Computed density and mean nearest-neighbour distance for crystals that contain nitrogen

For 11 crystals that contain nitrogen, the density and mean nearest-neighbour distance were calculated with PBE using VASP. The results are tabulated below.

```
crystal     structure  density (g/cm³)  mean nearest-neighbour distance (Å)
BaCeNCl3         Ima2             4.19                                2.677
Y3InN4           Cmmm             6.32                                2.407
ZrN           WC type             7.02                                2.327
Hf3CN2           C2/m            13.31                                2.266
ScHfN2         P4/mmm             9.06                                2.254
TaN          P6_3/mmc            14.79                                2.230
Sc5PN4           I4/m             3.99                                2.208
Zr3HfRu2N6      P-3m1             8.54                                2.179
Mn2NCl           P3m1             4.96                                1.997
ZrW3N4           P3m1            11.42                                1.994
VN           wurtzite             5.02                                1.868
```

Of the crystals in the table, BaCeNCl3 had the largest mean nearest-neighbour distance (2.677 Å) and VN the smallest mean nearest-neighbour distance (1.868 Å). Comparing the mean nearest-neighbour distance with the density gave no clear pattern for this set.